For 13 crystals of space group P-4m2 that contain selenium, the band gaps were computed at the PBEsol level with FLEUR MaX-R8.1. The values are given in the table. Prior to these calculations, the structures were relaxed with PBE. The column for mean atomic mass followed from the composition alone and did not depend on the calculations.

| crystal | mean atomic mass (u) | band gap (eV) |
|---|---|---|
| Be2SeS | 32 | 2.4 |
| Mg2SeS | 40 | 2.6 |
| Zn2SeS | 60 | 1.4 |
| MgCu2Se2 | 62 | 0.0 |
| MgZnSe2 | 62 | 1.6 |
| Mg2TeSe | 64 | 1.8 |
| ZnCdSe2 | 84 | 0.6 |
| Cd2SeS | 84 | 0.6 |
| Zn2TeSe | 84 | 0.8 |
| ZrSnSe4 | 88 | 0.0 |
| La2MoSbSe2 | 109 | 0.0 |
| Hg2SeS | 128 | 0.0 |
| Hg2TeSe | 152 | 0.0 |

The band gap decreased monotonically down the group in the series Zn2SeS 1.4 eV, Cd2SeS 0.6 eV, Hg2SeS 0.0 eV. The mean atomic mass tended to fall as the band gap rose. The tendency did not hold for ZnCdSe2 compared with MgCu2Se2: with a larger band gap (0.6 eV against 0.0 eV), ZnCdSe2 had a higher mean atomic mass, 84 u against 62 u. The 4 crystals that contain magnesium had a mean band gap of 1.5 eV, compared with 0.6 eV for the others.